Using GPAW, we computed the elastic constant C11, band gap and shear modulus of 14 crystals of space group P3m1 at the LDA level. The results are listed in the table.

```
crystal    C11 (GPa)  band gap (eV)  shear modulus (GPa)
Al2PN            196           0.00                58.26
Si5Sn            143           0.00                45.66
Al3AsP2          154           1.21                45.13
SrAlGeH          154           0.46                44.58
Al3As2P          147           1.24                43.14
AlGaInAs3        125           0.21                36.98
AlTlAsP          110           0.00                31.01
HfSeS            139           0.32                28.51
HfPI             107           1.34                25.90
Zn2CdSe3         103           0.72                24.75
Be2AsI           134           1.13                23.62
ZnHgSe2           84           0.00                20.06
Ga2TeSe           89           0.27                19.38
MgCdS2            89           1.86                18.45
```

A higher shear modulus is, for most of the crystals, accompanied by a higher elastic constant C11. For Si5Sn and SrAlGeH the trend is reversed: Si5Sn has the higher shear modulus of the two (45.66 GPa against 44.58 GPa), while its elastic constant C11 is lower (143 GPa against 154 GPa). A further exception concerns AlGaInAs3 and HfSeS: AlGaInAs3 has the higher shear modulus (36.98 GPa against 28.51 GPa), yet its elastic constant C11 of 125 GPa is lower than the 139 GPa found for HfSeS. The highest elastic constant C11 in the table belongs to Al2PN (196 GPa) and the lowest elastic constant C11 to ZnHgSe2 (84 GPa). The band gaps reported here were obtained with LDA, which usually underestimates measured values.